The following table contains calculated density, band gap and volume per atom for 11 crystals of two elements. The calculations were done with PBE+D3 in SIESTA. The mean atomic mass follows from the formula alone and is not a result of the calculations.

| crystal | density (g/cm³) | mean atomic mass (u) | band gap (eV) | volume per atom (Å³) |
|---|---|---|---|---|
| La2O3 (P-3m1) | 6.599 | 65 | 3.86 | 16.4 |
| InN (zinc blende) | 6.585 | 64 | 0.00 | 16.2 |
| ZnTe (P6_222) | 6.139 | 96 | 0.70 | 26.1 |
| InSb (zinc blende) | 5.455 | 118 | 0.00 | 36.0 |
| GaSb (zinc blende) | 5.327 | 96 | 0.00 | 29.8 |
| AlSb (zinc blende) | 4.135 | 74 | 1.32 | 29.9 |
| LiBr (rock salt) | 3.598 | 43 | 5.15 | 20.0 |
| AlAs (wurtzite) | 3.595 | 51 | 1.82 | 23.5 |
| AsF5 (I4/m) | 3.409 | 28 | 3.03 | 13.8 |
| RbBr (rock salt) | 3.183 | 83 | 4.29 | 43.1 |
| SiC (R3m) | 3.160 | 20 | 1.85 | 10.5 |

Crystals with a larger volume per atom tend to have a higher mean atomic mass as well, although the trend is not without exceptions. For AlSb and ZnTe, the trend is reversed: AlSb has the larger volume per atom of the two (29.9 Å³ and 26.1 Å³), but the mean atomic mass of AlSb (74 u) is lower than that of ZnTe (96 u). Averaged over the 3 crystals that contain antimony, the volume per atom is 31.9 Å³. For the remaining crystals, the mean is 21.2 Å³.